## The band gaps of crystals that contain zinc from calculation

For 13 crystals that contain zinc, the band gaps were computed with VASP using r2SCAN+rVV10. The values are collected in the table below. Geometries were taken from an earlier relaxation with rev-vdW-DF2. As for the mean atomic mass, it follows from the formula alone and is not a product of the calculations.

```
crystal,mean atomic mass (u),band gap (eV)
Zn3GeO4 (R3m),41.60,0.592
Zn4P3 (R-3m),50.63,0.000
ZnSn2O3 (P4/nmm),58.47,0.000
ZnIn2S4 (P6_3mc),60.47,0.477
ZnSn3O4 (R3m),60.69,1.322
Mg2Zn2Te2SeS (P4mm),68.20,0.000
ZnCdPBr (R3m),72.17,0.000
Zn2GeSe3 (P3m1),73.38,1.021
ZnSnSe2 (Imma),85.51,0.000
ZnSnTeSe (R3m),97.67,0.335
Zn2GeTe3 (P3m1),97.70,0.886
MgZnI4 (P2/m),99.55,2.368
ZnPbSe2 (R-3m),107.63,0.000
```

The band gap gives little indication of the mean atomic mass here.